Below are 8 crystals that contain bromine with their band gap and mean nearest-neighbour distance. All values are calculated, with PBE+D3(BJ) in GPAW.

```
crystal             band gap (eV)  mean nearest-neighbour distance (Å)
CsCdBr3 (P6_3/mmc)          2.893                                3.004
ZrBr3Cl (P1)                2.740                                2.504
Li2CuBr2Cl (P3m1)           2.156                                2.600
CuBiI2Br2 (P2/m)            0.332                                2.842
Au5HBr4 (I4/mmm)            0.000                                2.257
TiBr3 (P6_3/mcm)            0.000                                2.561
Fe2PBr (P4mm)               0.000                                2.346
RuBr3 (P6_3/mcm)            0.000                                2.502
```

Of the crystals listed, CsCdBr3 has the largest mean nearest-neighbour distance (3.004 Å) and Au5HBr4 the smallest mean nearest-neighbour distance (2.257 Å). Where the mean nearest-neighbour distance is larger, the band gap tends to be larger too. The tendency does not hold for CuBiI2Br2 and ZrBr3Cl. The mean nearest-neighbour distance of CuBiI2Br2 is larger (2.842 Å against 2.504 Å), but its band gap (0.332 eV) is smaller than that of ZrBr3Cl (2.740 eV). I would point to ZrBr3Cl and RuBr3, whose mean nearest-neighbour distance is 2.504 Å and 2.502 Å, nearly the same, while the band gap is 2.740 eV for ZrBr3Cl and 0.000 eV for RuBr3.